The table lists the mean nearest-neighbour distance and Fermi velocity of 12 crystals that contain silver, as calculated with rSCAN in VASP.

```
crystal   structure  mean nearest-neighbour distance (Å)  mean Fermi velocity (×10⁵ m/s)
Ag3Sb    Cu3Au type                               3.0064                            11.1
InAg3    Cu3Au type                               2.9589                            13.0
HfAg         P4/nmm                               2.8751                             4.7
AgAu         P4/mmm                               2.9002                            12.9
Ag3Au    Cu3Au type                               2.9012                            11.1
MgCdAg2     Heusler                               2.8747                            14.2
Ag2Au     CdI2 type                               2.8841                            13.7
MgInAg2     Heusler                               2.8963                            14.4
FeAg         P4/mmm                               2.7170                             5.4
MgScAg2     Heusler                               2.9053                             5.6
MgZnAg2     Heusler                               2.7784                            13.9
Al2NiAg     Heusler                               2.6177                            11.0
```

Among the crystals listed, Ag3Sb has the largest mean nearest-neighbour distance, at 3.0064 Å, and Al2NiAg the smallest, at 2.6177 Å. No clear relation between the Fermi velocity and the mean nearest-neighbour distance is apparent in this table.